### Sheets that contain hafnium: mean nearest-neighbour distance, layer spacing and energy above the bulk

The table lists mean nearest-neighbour distance, layer spacing and energy above the bulk for 13 sheets that contain hafnium. All values were calculated with SevenNet-0+D3(BJ) in SevenNet 0.13.0.

| crystal | form | mean nearest-neighbour distance (Å) | layer spacing (Å) | energy above the bulk (J/m²) |
|---|---|---|---|---|
| HfSnSe2S2 | 2 layers | 2.5920 | 5.83 | 0.35 |
| ZrHfSn2S8 | 2 layers | 2.5588 | 5.71 | 0.36 |
| Hf2SnS6 | 2 layers | 2.5471 | 5.76 | 0.38 |
| Hf4Se3S5 | 2 layers | 2.5667 | 5.86 | 0.43 |
| ZrHf4S10 | 2 layers | 2.5400 | 5.74 | 0.44 |
| Hf3SeS5 | 2 layers | 2.5411 | 5.79 | 0.44 |
| ZrHf2S6 | 4 layers | 2.5408 | 5.72 | 0.44 |
| HfS2 | 3 layers | 2.5387 | 5.74 | 0.44 |
| ZrHf2Se4S2 | 2 layers | 2.5948 | 5.93 | 0.44 |
| Hf3TiS8 | 2 layers | 2.4896 | 5.69 | 0.45 |
| HfSeS | 3 layers | 2.5823 | 5.85 | 0.46 |
| ZrHf3Se8 | 2 layers | 2.6728 | 6.02 | 0.47 |
| HfSe2 | 3 layers | 2.6713 | 6.03 | 0.47 |

There is a tendency here. Crystals with a larger mean nearest-neighbour distance mostly show a larger layer spacing too. One exception is ZrHfSn2S8 compared with ZrHf4S10. The mean nearest-neighbour distance of ZrHfSn2S8 is larger (2.5588 Å against 2.5400 Å). Its layer spacing, 5.71 Å, is still smaller than the 5.74 Å of ZrHf4S10. This is not the only exception. HfSnSe2S2 has a larger mean nearest-neighbour distance than Hf4Se3S5, at 2.5920 Å against 2.5667 Å. But the layer spacing of HfSnSe2S2 is smaller than that of Hf4Se3S5: 5.83 Å compared with 5.86 Å. Mean nearest-neighbour distance spans from 2.4896 Å for Hf3TiS8 to 2.6728 Å for ZrHf3Se8. So ZrHf3Se8 has the largest mean nearest-neighbour distance and Hf3TiS8 the smallest mean nearest-neighbour distance.